Computed bulk modulus and elastic constant C11 for crystals of space group R3

The table lists the bulk modulus and elastic constant C11 of 16 crystals of space group R3, calculated with PET-OMat-S in UPET.

| crystal | bulk modulus (GPa) | C11 (GPa) |
|---|---|---|
| CoAuSn2 | 96.43 | 121.7 |
| TaWMoP3 | 206.95 | 311.0 |
| NiAuSn2 | 92.00 | 112.5 |
| PtIr3Sn4 | 140.55 | 218.3 |
| FeRuBi2O6 | 104.10 | 186.8 |
| TiNbMn2O6 | 148.33 | 233.4 |
| TiAl2BiO6 | 161.91 | 315.3 |
| SiGe | 72.11 | 146.2 |
| Al4CuPt3 | 166.44 | 254.3 |
| Sc2CrFeO6 | 174.05 | 299.1 |
| Mn3SO6 | 131.48 | 264.4 |
| VAl2BiO6 | 164.09 | 318.2 |
| Co6NiPdSi8 | 208.59 | 337.7 |
| HfZnFe2O6 | 169.53 | 296.1 |
| Fe4Si3Pb | 129.22 | 220.1 |
| V3NiSi4 | 167.89 | 280.4 |

Co6NiPdSi8 has the highest bulk modulus in the table, at 208.59 GPa, and SiGe the lowest, at 72.11 GPa. In general, the bulk modulus rises with the elastic constant C11, although not in every case.

Counter to this tendency, the bulk modulus of TiAl2BiO6 (161.91 GPa) is lower than that of HfZnFe2O6 (169.53 GPa), even though the elastic constant C11 of TiAl2BiO6 is higher (315.3 GPa vs 296.1 GPa). Among the 3 crystals that contain tin, the mean bulk modulus is 109.66 GPa, against 154.21 GPa for all other entries.